# Shear modulus, formation energy, density and minimum optical phonon frequency of crystals that contain tantalum from calculation

For 9 crystals that contain tantalum, the shear modulus, formation energy, density and minimum optical phonon frequency listed here were calculated with rev-vdW-DF2, using CP2K.

```
crystal	shear modulus (GPa)	formation energy (eV/atom)	density (g/cm³)	min. optical phonon at Γ (cm⁻¹)
TaPd3 (Cu3Au type)	56.8	-0.3376	13.482	105.64
TaAs (I4_1md)	90.4	-0.5042	12.087	120.76
TaSnSe4 (P2/m)	19.2	-0.5370	6.640	-87.80
TaCdSe2 (P-6m2)	19.2	-0.5954	7.900	26.53
TaPt2 (I4/mmm)	74.9	-0.7839	19.487	110.34
TaNbN (P4/nmm)	112.9	-0.9070	12.246	99.40
HfTaC2 (P4/mmm)	220.4	-0.9806	13.762	159.17
TaMoSe2S2 (P-6m2)	31.6	-0.9819	6.904	16.49
TaMoS4 (P-6m2)	35.3	-1.1862	6.051	23.70
```

Among the 3 crystals that contain selenium, the mean shear modulus is 23.3 GPa, compared with 98.5 GPa for the remaining ones. Where the minimum optical phonon frequency is higher, the shear modulus is usually higher too. An exception appears with TaPt2 and TaNbN. Although TaPt2 has the higher minimum optical phonon frequency (110.34 cm⁻¹ against 99.40 cm⁻¹), its shear modulus of 74.9 GPa is lower than the 112.9 GPa of TaNbN. Negative values in the phonon table are the conventional way of listing imaginary frequencies. Where they occur, the structure is not stable in the form given.